## Calculated defect formation energy and density of states near the Fermi level for point defects in crystals that contain nitrogen

11 point defects in crystals that contain nitrogen with their defect formation energy and density of states near the Fermi level, calculated with r2SCAN+D3(BJ) in the unnamed plane-wave code.

```json
[
  {"crystal": "Nb2WCN2", "crystal structure": "P3m1", "defect": "C vacancy, cell of 23 atoms", "defect formation energy (eV)": 3.519, "DOS within 0.4 eV of the Fermi level (states/eV per atom)": 0.32},
  {"crystal": "ZrTi2N3", "crystal structure": "I4/mmm", "defect": "Zr vacancy, cell of 29 atoms", "defect formation energy (eV)": 3.372, "DOS within 0.4 eV of the Fermi level (states/eV per atom)": 0.33},
  {"crystal": "Nb5C2N3", "crystal structure": "Cm", "defect": "C interstitial, cell of 31 atoms", "defect formation energy (eV)": 1.876, "DOS within 0.4 eV of the Fermi level (states/eV per atom)": 0.26},
  {"crystal": "Ti3CN2", "crystal structure": "P-3m1", "defect": "Ti vacancy (next to 6 N), cell of 23 atoms", "defect formation energy (eV)": 4.389, "DOS within 0.4 eV of the Fermi level (states/eV per atom)": 0.23},
  {"crystal": "Nb3CN2", "crystal structure": "P-6m2", "defect": "N vacancy, cell of 23 atoms", "defect formation energy (eV)": 4.251, "DOS within 0.4 eV of the Fermi level (states/eV per atom)": 0.33},
  {"crystal": "Hf3CN2", "crystal structure": "I4/mmm", "defect": "O interstitial, cell of 31 atoms", "defect formation energy (eV)": 0.059, "DOS within 0.4 eV of the Fermi level (states/eV per atom)": 0.20},
  {"crystal": "Ta2CN", "crystal structure": "P3m1", "defect": "N vacancy, cell of 35 atoms", "defect formation energy (eV)": 1.975, "DOS within 0.4 eV of the Fermi level (states/eV per atom)": 0.38},
  {"crystal": "NbMoN2", "crystal structure": "P-6m2", "defect": "Nb vacancy, cell of 47 atoms", "defect formation energy (eV)": 0.581, "DOS within 0.4 eV of the Fermi level (states/eV per atom)": 0.45},
  {"crystal": "TaNb3VN5", "crystal structure": "P3m1", "defect": "Nb vacancy (site 3 of 3), cell of 39 atoms", "defect formation energy (eV)": 4.270, "DOS within 0.4 eV of the Fermi level (states/eV per atom)": 0.22},
  {"crystal": "Sc5N4", "crystal structure": "R-3m", "defect": "N vacancy (site 1 of 2), cell of 35 atoms", "defect formation energy (eV)": 5.073, "DOS within 0.4 eV of the Fermi level (states/eV per atom)": 0.37},
  {"crystal": "WN", "crystal structure": "wurtzite", "defect": "N vacancy, cell of 35 atoms", "defect formation energy (eV)": 1.714, "DOS within 0.4 eV of the Fermi level (states/eV per atom)": 0.62}
]
```

Density of states near the Fermi level ranges from 0.20 states/eV per atom for the O interstitial in Hf3CN2 to 0.62 states/eV per atom for the N vacancy in WN. Between defect formation energy and density of states near the Fermi level there is no clear trend in these data.

The defects are neutral, and their energies refer to atoms exchanged with the pure elements.